Computed maximum gap near the Fermi level and maximum atomic spin moment in point defects in crystals that contain chlorine

Shown below are 14 point defects in crystals that contain chlorine with their maximum gap near the Fermi level and maximum atomic spin moment. All values were calculated with PBEsol using Quantum ESPRESSO.

```
crystal       crystal structure                                                                      defect  max. gap near the Fermi level (eV)  max. spin moment of an atom (μB)
K2BrCl                     R-3m                                                Cl vacancy, cell of 27 atoms                                 3.6                               0.0
LaB2ClO4                    P-1                                                   F-doped, cell of 32 atoms                                 3.4                               0.2
Cs2BrCl                  P4/mmm  Cl interstitial, +1.2% biaxial strain in the (001) plane, cell of 33 atoms                                 2.9                               0.4
Sr2H2BrCl                  P4mm                                                 H vacancy, cell of 23 atoms                                 2.7                               0.0
La2Br3Cl3                    Pm                                                                    16.7% Se                                 2.5                               0.6
CuPb2H4Cl2O4               P4mm                                                Pb vacancy, cell of 25 atoms                                 2.4                               0.0
K2PdCl4                  P4/mmm      Pd vacancy, +0.75% biaxial strain in the (001) plane, cell of 27 atoms                                 2.3                               0.2
CdBiClO2                      –                                         Bi vacancy, sheet, cell of 19 atoms                                 2.2                               0.2
CsKHCl                     P4mm                                                 H vacancy, cell of 31 atoms                                 2.0                               0.0
CsICl2                     R-3m                                                  Se-doped, cell of 32 atoms                                 1.5                               0.4
Ba2PCl                     R-3m                                                                     14.3% O                                 1.1                               0.1
Sc2BiClO4                P4/mmm                                                                     6.25% P                                 1.0                               0.3
Sr2NCl                     R-3m        Cl vacancy, +1% biaxial strain in the (0001) plane, cell of 27 atoms                                 0.6                               0.0
CrClO                         –                                                              12.5% N, sheet                                 0.5                               2.3
```

No consistent pattern links the maximum gap near the Fermi level to the maximum atomic spin moment in these data. The largest maximum gap near the Fermi level in the table belongs to the Cl vacancy in K2BrCl (3.6 eV), the smallest to CrClO with 12.5% N (0.5 eV).